# The minimum direct gap, electron affinity and ionisation energy of films with (11-20) faces that contain antimony from calculation

The following table gives 18 films with (11-20) faces that contain antimony together with their minimum direct gap, electron affinity and ionisation energy, as obtained from r2SCAN calculations run in VASP.

```
crystal	crystal structure	film	minimum direct gap (eV)	electron affinity (eV)	ionisation energy (eV)
SrCuSb(11-20)	P6_3/mmc	8.9 Å	1.053	2.66	3.7
Al2InSb3(11-20)	P3m1	4.4 Å	1.706	3.62	5.3
Al4GaSb5(11-20)	R3m	4.3 Å	1.792	3.68	5.3
AlSb(11-20)	wurtzite	8.7 Å	1.615	3.73	5.3
Ga2SbAs(11-20)	P3m1	4.2 Å	1.756	3.75	5.5
Al2SbAs(11-20)	P3m1	10.4 Å	1.643	3.85	5.2
In5Sb3As2(11-20)	R3m	9.0 Å	1.039	3.87	4.9
AlGa2In2Sb5(11-20)	R3m	9.0 Å	1.217	3.89	4.8
InCdSbS(11-20)	R3m	6.6 Å	1.471	3.89	5.3
In5Sb2AsP2(11-20)	R3m	8.7 Å	1.175	3.90	5.1
AlGa2Sb2As(11-20)	P3m1	8.5 Å	1.245	3.96	5.0
AlGa2InSb4(11-20)	R3m	11.0 Å	0.852	4.01	4.8
AlGaSbAs(11-20)	R3m	8.3 Å	1.390	4.02	5.1
Al4SbAsP2(11-20)	R3m	8.1 Å	1.517	4.17	5.4
Ga2InB2Sb5(11-20)	R3m	8.2 Å	0.570	4.30	4.7
InB3Sb2P2(11-20)	R3m	7.4 Å	1.051	4.36	5.1
Ga2In3Sb2As3(11-20)	R3m	6.5 Å	0.774	4.48	5.0
NaSbO3(11-20)	R-3	8.0 Å	2.516	4.69	7.2
```

The ionisation energy is highest for NaSbO3(11-20) (7.2 eV) and lowest for SrCuSb(11-20) (3.7 eV). As a rule, though not without exceptions, the crystals whose ionisation energy is higher also have a larger minimum direct gap. One exception is worth pointing out: Ga2In3Sb2As3(11-20) has a higher ionisation energy than SrCuSb(11-20) (5.0 eV against 3.7 eV), but its minimum direct gap is smaller, 0.774 eV compared with 1.053 eV.